**Antimony-doped crystals that contain selenium, change in volume per atom and distance to the site's neighbours**

I calculated the change in volume per atom and distance to the site's neighbours of 8 antimony-doped crystals that contain selenium with r2SCAN in the unnamed code, and the table below lists the results.

```
crystal      crystal structure                      defect  change in volume (%)  mean distance to neighbours (Å)
Pb4TeSe3                  Cmmm  Sb-doped, cell of 32 atoms                  -0.8                           3.1228
SnPb3Se4                Pmn2_1  Sb-doped, cell of 32 atoms                  -0.1                           3.0448
Mg3Pb4Se4S3                R3m  Sb-doped, cell of 42 atoms                   0.8                           2.9923
CdSe                 rock salt  Sb-doped, cell of 54 atoms                   0.8                           2.9330
Sn3Pb3Se5S                P3m1  Sb-doped, cell of 48 atoms                   0.2                           2.9090
MgSe                 rock salt  Sb-doped, cell of 54 atoms                   1.6                           2.8642
IrSnSe                  P2_1/c  Sb-doped, cell of 36 atoms                   0.2                           2.6593
SrCuSeF                 P4/nmm  Sb-doped, cell of 32 atoms                   2.0                           2.5560
```

In this set the change in volume per atom is smallest for Sb-doped Pb4TeSe3 (-0.8 %) and largest for Sb-doped SrCuSeF (2.0 %). On the whole, the distance to the site's neighbours is smaller where the change in volume per atom is larger. An exception I find is Sb-doped Mg3Pb4Se4S3, whose change in volume per atom (0.8 %) is larger than that of Sb-doped Sn3Pb3Se5S (0.2 %) while its distance to the site's neighbours (2.9923 Å) is larger than that of Sb-doped Sn3Pb3Se5S (2.9090 Å).